Calculations with LDA in GPAW were carried out for 9 crystals of space group I-4m2 that contain silicon. The resulting band gaps are summarized in the table. The geometries used here had been obtained beforehand by relaxation with r2SCAN. No calculation is required for the mean atomic mass, which is determined by the formula. Band gaps calculated with LDA are usually smaller than measured ones. These calculations leave open whether every crystal listed can actually be prepared. Some of them exist only on paper.

| crystal | band gap (eV) | mean atomic mass (u) |
|---|---|---|
| PdPtSi | 0.00 | 109.9 |
| HfCoNiSi2 | 0.00 | 70.5 |
| SiGe5 | 0.26 | 65.2 |
| Si2Sn | 0.19 | 58.3 |
| Hf2SiSnO8 | 3.44 | 52.6 |
| Hf2SiGeO8 | 4.80 | 48.8 |
| ZrHfSiSnO8 | 3.47 | 45.4 |
| Zr2SiSnO8 | 3.47 | 38.1 |
| ScNbSi2O8 | 2.86 | 26.8 |

Crystals with a larger band gap tend to have a lower mean atomic mass. One deviation is seen for Hf2SiGeO8 compared with ScNbSi2O8: the band gap is larger for Hf2SiGeO8 (4.80 eV) than for ScNbSi2O8 (2.86 eV), whereas the mean atomic mass of Hf2SiGeO8 (48.8 u) is higher than that of ScNbSi2O8 (26.8 u). A mean band gap of 3.61 eV is obtained for the 5 crystals that contain oxygen, and one of 0.11 eV for the rest.